## Results for crystals of the CsCl type: volume per atom and Fermi velocity

For 17 crystals of the CsCl type I calculated the volume per atom and Fermi velocity with rev-vdW-DF2, using CP2K, and the following table sets out the results.

<table>
<tr><th>crystal</th><th>volume per atom (Å³)</th><th>mean Fermi velocity (×10⁵ m/s)</th></tr>
<tr><td>InSn</td><td>28.42</td><td>12.52</td></tr>
<tr><td>InPd</td><td>17.90</td><td>9.27</td></tr>
<tr><td>GaPd</td><td>15.00</td><td>8.97</td></tr>
<tr><td>CaHg</td><td>26.80</td><td>7.54</td></tr>
<tr><td>AlNi</td><td>11.98</td><td>7.41</td></tr>
<tr><td>TiRu</td><td>14.47</td><td>7.20</td></tr>
<tr><td>ZrRu</td><td>17.38</td><td>6.80</td></tr>
<tr><td>AlRu</td><td>13.55</td><td>5.47</td></tr>
<tr><td>AlRh</td><td>13.45</td><td>5.46</td></tr>
<tr><td>ScRu</td><td>16.27</td><td>5.18</td></tr>
<tr><td>LuZn</td><td>20.75</td><td>4.01</td></tr>
<tr><td>AgW</td><td>16.53</td><td>3.80</td></tr>
<tr><td>TiTa</td><td>17.24</td><td>3.76</td></tr>
<tr><td>NbRu</td><td>15.94</td><td>3.36</td></tr>
<tr><td>ScZn</td><td>18.51</td><td>3.27</td></tr>
<tr><td>ScCd</td><td>21.81</td><td>3.24</td></tr>
<tr><td>ZrZn</td><td>18.37</td><td>3.21</td></tr>
</table>

If there is a connection between Fermi velocity and volume per atom in these crystals, the table does not show it clearly.